**Calculated elastic constant C12, mean nearest-neighbour distance and density of crystals that contain platinum**

For each of 15 crystals that contain platinum, elastic constant C12, mean nearest-neighbour distance and density are given. These were obtained with CHGNet 0.3.0, run in the chgnet package.

\begin{tabular}{lrrr}
\hline
crystal & C12 (GPa) & mean nearest-neighbour distance (Å) & density (g/cm³) \\
\hline
Pt3Sn (Cu3Au type) & 222.65 & 2.8724 & 17.44 \\
PtRu2 (CdI2 type) & 218.72 & 2.6548 & 15.06 \\
GaPt3 (Cu3Au type) & 199.29 & 2.7905 & 17.70 \\
HfPt (CsCl type) & 191.72 & 2.8843 & 16.79 \\
AlPt (CsCl type) & 187.38 & 2.6763 & 12.50 \\
AuPt (P4/mmm) & 184.82 & 2.7971 & 19.23 \\
AlPt3 (Cu3Au type) & 182.56 & 2.7753 & 16.81 \\
InPt3 (Cu3Au type) & 177.39 & 2.8643 & 17.49 \\
MnPt3 (Cu3Au type) & 143.66 & 2.7826 & 17.45 \\
Be5Pt (F-43m) & 128.87 & 2.2335 & 7.45 \\
PtSn2 (fluorite) & 86.16 & 2.8221 & 10.38 \\
MnPtSb (half-Heusler) & 82.67 & 2.7106 & 10.07 \\
RbKPt2O3 (R-3m) & 42.28 & 2.2945 & 4.44 \\
Cs2AuPtF6 (Fm-3m) & 40.97 & 2.3337 & 6.50 \\
PtTeS (F-43m) & 24.54 & 2.5218 & 7.89 \\
\hline
\end{tabular}

Where the elastic constant C12 is higher, the density is usually higher as well. Compare PtRu2 (elastic constant C12 218.72 GPa, density 15.06 g/cm³) with InPt3 (elastic constant C12 177.39 GPa, density 17.49 g/cm³). PtRu2 has the higher elastic constant C12, yet the lower density. Another exception is given by Pt3Sn and AuPt. The elastic constant C12 of Pt3Sn is higher, at 222.65 GPa against 184.82 GPa, but its density of 17.44 g/cm³ is lower than that of AuPt, which is 19.23 g/cm³.